My calculations with HSEsol in VASP 6.6.1 gave the net spin moment per atom and band gap of the 9 crystals that contain manganese shown in the table. All structures were taken from an earlier relaxation with PBEsol.

| crystal | net moment per atom (μB) | band gap (eV) |
|---|---|---|
| MnInCl3 (R3m) | 1.0 | 3.6 |
| MnInF3 (R3m) | 1.0 | 3.6 |
| SrCaMn2O5 (Pmmm) | 0.8 | 0.0 |
| LiMnPO4 (Pnma) | 0.7 | 4.6 |
| CsRbMnHgF6 (F-43m) | 0.3 | 1.7 |
| Mn5Se8 (C2/m) | 0.2 | 0.0 |
| LiMnF3 (cubic perovskite) | 0.0 | 3.3 |
| Na2Mn2SbAs (P4mm) | 0.0 | 1.4 |
| CsMnF3 (cubic perovskite) | 0.0 | 6.0 |

I could not find any clear relation between the band gap and the net spin moment per atom in this table.